### A table of sodium-doped crystals with their substitution energy and gap between filled and empty levels

The following table gives the calculated substitution energy and gap between filled and empty levels for each of 7 sodium-doped crystals. All values were obtained with PBEsol in Quantum ESPRESSO.

```
crystal  crystal structure                      defect  substitution energy (eV)  gap between filled and empty levels (eV)
KCl              rock salt  Na-doped, cell of 32 atoms                       0.5                                     5.093
KBrO3                  R3m  Na-doped, cell of 35 atoms                       0.6                                     3.498
LiF              rock salt  Na-doped, cell of 32 atoms                       1.0                                     8.679
Li2O          antifluorite  Na-doped, cell of 24 atoms                       1.9                                     4.815
MgSnO3                 R-3  Na-doped, cell of 40 atoms                       4.6                                     0.000
MgO              rock salt  Na-doped, cell of 32 atoms                       4.6                                     0.000
LaAlO3                R-3c  Na-doped, cell of 40 atoms                       8.1                                     0.000
```

A larger gap between filled and empty levels is generally accompanied by a lower substitution energy in this table. The tendency does not hold in every case. Compare Na-doped LiF and Na-doped KCl: the former has the larger gap between filled and empty levels (8.679 eV against 5.093 eV), but its substitution energy is higher (1.0 eV against 0.5 eV).

We treat the defects as neutral and give their energies for the exchange of atoms with the pure elements.